The table below lists the maximum zone-centre phonon frequency without LO shift, Young's modulus and formation energy of 8 crystals of space group P2_1/c, which we calculate with SevenNet-0+D3(BJ) in SevenNet 0.13.0.

| crystal | max. phonon at Γ, no LO shift (cm⁻¹) | Young's modulus (GPa) | formation energy (eV/atom) |
|---|---|---|---|
| SrLa2ZrO6 | 641 | 117 | -3.32 |
| LaScAl2O6 | 844 | 151 | -3.21 |
| YScAl2O6 | 820 | 175 | -3.21 |
| La2ZrPbO6 | 665 | 90 | -2.94 |
| ScAl2InO6 | 781 | 173 | -2.72 |
| MgNb2O6 | 848 | 153 | -2.66 |
| ScAl2BiO6 | 809 | 147 | -2.62 |
| P2Se3 | 344 | 18 | -0.01 |

The table shows a general tendency for the Young's modulus to increase along with the maximum zone-centre phonon frequency without LO shift, although not in every case. An exception is LaScAl2O6: its maximum zone-centre phonon frequency without LO shift of 844 cm⁻¹ is higher than that of ScAl2InO6 (781 cm⁻¹), while its Young's modulus of 151 GPa is lower than that of ScAl2InO6 (173 GPa). MgNb2O6 and YScAl2O6 form a further exception: MgNb2O6 has the higher maximum zone-centre phonon frequency without LO shift (848 cm⁻¹ against 820 cm⁻¹), yet its Young's modulus of 153 GPa is lower than the 175 GPa of YScAl2O6. Splitting the table, we find a mean Young's modulus of 162 GPa for the 4 crystals that contain scandium and of 94 GPa for the rest. The Young's modulus is highest for YScAl2O6, at 175 GPa, and lowest for P2Se3, at 18 GPa.